**Computed values: net spin moment per atom and Fermi velocity of crystals that contain copper**

The table below lists the net spin moment per atom and Fermi velocity of 7 crystals that contain copper, all calculated with revPBE in FLEUR. These calculations start from structures that had already been relaxed with PBE.

```
crystal           net moment per atom (μB)  mean Fermi velocity (×10⁵ m/s)
CoCu2 (I4/mmm)                       0.546                             3.6
GaCuO2 (P3m1)                        0.010                             1.3
CoCu (P-3m1)                         0.811                             4.9
CoNiCu2 (Cmmm)                       0.526                             2.4
TaCo2Cu (P4/mmm)                     0.052                             1.9
TiCu (P4/mmm)                        0.437                             3.0
TiCu (CsCl type)                     0.436                             3.0
```

Next, compare net spin moment per atom and Fermi velocity. In this table, a larger net spin moment per atom usually goes along with a higher Fermi velocity. Not every pair follows it. Compare CoNiCu2 and TiCu (CsCl type): the net spin moment per atom of CoNiCu2 is 0.526 μB, that of TiCu (CsCl type) is 0.436 μB, but for the Fermi velocity we find 2.4 ×10⁵ m/s for CoNiCu2 and 3.0 ×10⁵ m/s for TiCu (CsCl type), so the Fermi velocity of CoNiCu2 is lower. A quick scan shows that the Fermi velocity ranges from 1.3 ×10⁵ m/s for GaCuO2 up to 4.9 ×10⁵ m/s for CoCu.